**Computed values of surface energy, density of states near the Fermi level and work function for films that contain aluminium**

Listed here are the surface energy, density of states near the Fermi level and work function of 16 films that contain aluminium, each value calculated with PBE in CP2K.

```
crystal           crystal structure    film  surface energy (J/m²)  DOS within 0.2 eV of the Fermi level (states/eV per atom)  work function (eV)
Zr2HfAl3Ni3(010)               Amm2  17.8 Å                   2.11                                                      0.622               3.766
TiAlNi2(110)                Heusler   4.2 Å                   1.85                                                      1.148               4.382
Al5Mo(10-10)                 P6_322   4.3 Å                   1.85                                                      0.671               4.405
AlRh(110)                 CsCl type   8.5 Å                   1.84                                                      0.430               4.921
AlWCN(11-20)                   P3m1   4.7 Å                   1.73                                                      0.426               4.073
Al4CuRu(100)                   I422   6.0 Å                   1.64                                                      0.667               4.326
Al3NiPt(11-20)                 P3m1   4.1 Å                   1.55                                                      0.523               4.848
Al2Cu2Pt(001)                  C2/m  13.4 Å                   1.45                                                      0.285               3.904
Al4CuPt(100)                   I422  12.3 Å                   1.38                                                      0.426               4.334
TiAl2Cu(100)                   Imm2   8.2 Å                   1.38                                                      0.871               3.668
AlCu3(100)                     Pmmn   8.5 Å                   1.31                                                      0.400               4.800
Al2NiCu(110)                 P4/mmm   6.2 Å                   1.31                                                      0.430               4.726
La2AlPtSi2(100)                Imm2   8.5 Å                   1.23                                                      0.651               3.428
YAlGe(100)                     Cmcm   6.1 Å                   1.16                                                      0.459               3.591
LiAl3(100)                   I4/mmm   8.1 Å                   0.93                                                      0.374               4.175
LaAlNiSb(100)                Pmn2_1   4.2 Å                   0.77                                                      0.817               4.485
```

The density of states near the Fermi level and the surface energy do not appear to be related in any clear way here. Of the crystals listed, TiAlNi2(110) has the highest density of states near the Fermi level (1.148 states/eV per atom) and Al2Cu2Pt(001) the lowest density of states near the Fermi level (0.285 states/eV per atom).